Calculated values (MACE-MPA-0, MACE) of the mean nearest-neighbour distance and surface energy for 10 films that contain zirconium follow.

```
crystal	crystal structure	film	mean nearest-neighbour distance (Å)	surface energy (J/m²)
ZrSnTe(100)	P4/nmm	8.2 Å	2.94	0.748
ZrGeO4(001)	I4_1/a	5.3 Å	1.86	0.868
Sr2ZrTiO6(100)	I4/m	8.4 Å	2.07	0.954
ZrN(001)	rock salt	13.8 Å	2.25	1.401
ZrAgGe(001)	I4/mmm	14.3 Å	2.76	1.420
ZrTiCu2(110)	P4/mmm	4.4 Å	2.60	1.512
ZrTiSi3Ge(100)	C2	8.7 Å	2.57	1.526
ZrHfN2(11-20)	P-6m2	9.4 Å	2.20	2.168
ZrSi(100)	Pnma	6.9 Å	2.55	2.208
ZrTa3C4(010)	P2_1/m	4.8 Å	2.18	3.024
```

Of all entries, ZrSnTe(100) has the largest mean nearest-neighbour distance, at 2.94 Å, and ZrGeO4(001) the smallest, at 1.86 Å. No clear link between surface energy and mean nearest-neighbour distance appears here. ZrN(001) and ZrAgGe(001) have nearly the same surface energy (1.401 J/m² and 1.420 J/m²) but clearly different mean nearest-neighbour distance (2.25 Å and 2.76 Å).